The effective electron mass and band gap of 6 sheets that contain tellurium are shown below. They were computed with VASP at the r2SCAN level. The crystal structures had been relaxed with r2SCAN+rVV10 before these calculations.

```
crystal,form,electron mass (mₑ),band gap (eV)
GeSnSb4Te8,single layer,0.10,0.621
Ge2Sb4Te5Se3,single layer,0.14,0.763
SnBiSbTe4,single layer,0.13,0.876
MoTe4Br,2 layers,0.40,1.168
WMoTe4,single layer,0.40,1.170
MoTeSe,single layer,0.57,1.379
```

Crystals with a larger effective electron mass mostly have a larger band gap as well. The tendency does not hold for Ge2Sb4Te5Se3 and SnBiSbTe4. The effective electron mass of Ge2Sb4Te5Se3 is larger: 0.14 mₑ against 0.13 mₑ. But its band gap is smaller: 0.763 eV against 0.876 eV.